**Crystals that contain sulfur: formation energy and volume per atom**

For this part of the report, 13 crystals that contain sulfur were calculated with SevenNet-0 in SevenNet, and their formation energy and volume per atom are given in the table. The mean atomic mass in the table was not a result of the calculations but followed directly from the formula of each crystal.

```json
[
  {"crystal": "CaCu2S2", "structure": "P-3m1", "formation energy (eV/atom)": -0.935, "volume per atom (Å³)": 17.3, "mean atomic mass (u)": 46},
  {"crystal": "TiS2", "structure": "I4_1/amd", "formation energy (eV/atom)": -1.180, "volume per atom (Å³)": 19.7, "mean atomic mass (u)": 37},
  {"crystal": "Hf4Se3S5", "structure": "Cm", "formation energy (eV/atom)": -1.490, "volume per atom (Å³)": 24.2, "mean atomic mass (u)": 93},
  {"crystal": "CdZnS2", "structure": "Pm", "formation energy (eV/atom)": -0.700, "volume per atom (Å³)": 23.1, "mean atomic mass (u)": 60},
  {"crystal": "MgZnIn4S8", "structure": "F-43m", "formation energy (eV/atom)": -0.700, "volume per atom (Å³)": 22.6, "mean atomic mass (u)": 58},
  {"crystal": "MgCd4HgSeS5", "structure": "Cm", "formation energy (eV/atom)": -0.667, "volume per atom (Å³)": 26.5, "mean atomic mass (u)": 76},
  {"crystal": "Mg2ZnS3", "structure": "P-3m1", "formation energy (eV/atom)": -1.108, "volume per atom (Å³)": 17.4, "mean atomic mass (u)": 35},
  {"crystal": "Nb6C5S", "structure": "P-31m", "formation energy (eV/atom)": -0.468, "volume per atom (Å³)": 12.4, "mean atomic mass (u)": 54},
  {"crystal": "Ti2FeS4", "structure": "C2/m", "formation energy (eV/atom)": -1.156, "volume per atom (Å³)": 15.7, "mean atomic mass (u)": 40},
  {"crystal": "Ba3Sr3Pb2SO", "structure": "I-42m", "formation energy (eV/atom)": -1.226, "volume per atom (Å³)": 34.5, "mean atomic mass (u)": 114},
  {"crystal": "Lu3PbS4", "structure": "Pm-3m", "formation energy (eV/atom)": -1.415, "volume per atom (Å³)": 21.5, "mean atomic mass (u)": 108},
  {"crystal": "Zn4Se3S", "structure": "P-43m", "formation energy (eV/atom)": -0.737, "volume per atom (Å³)": 22.8, "mean atomic mass (u)": 66},
  {"crystal": "Rb2Pt3S4", "structure": "Fmmm", "formation energy (eV/atom)": -0.734, "volume per atom (Å³)": 27.0, "mean atomic mass (u)": 98}
]
```

Ba3Sr3Pb2SO had the largest volume per atom of all the crystals, 34.5 Å³, whereas the volume per atom of Nb6C5S was the smallest, 12.4 Å³. When the crystals were compared, those with a larger volume per atom mostly also had a higher mean atomic mass.

An exception to this was TiS2: its volume per atom (19.7 Å³) was larger than that of Nb6C5S (12.4 Å³), but its mean atomic mass (37 u) was lower than that of Nb6C5S (54 u). Another exception was CdZnS2 compared with Lu3PbS4. With 23.1 Å³, CdZnS2 had the larger volume per atom (against 21.5 Å³ for Lu3PbS4), yet we obtained a lower mean atomic mass for CdZnS2, 60 u against 108 u.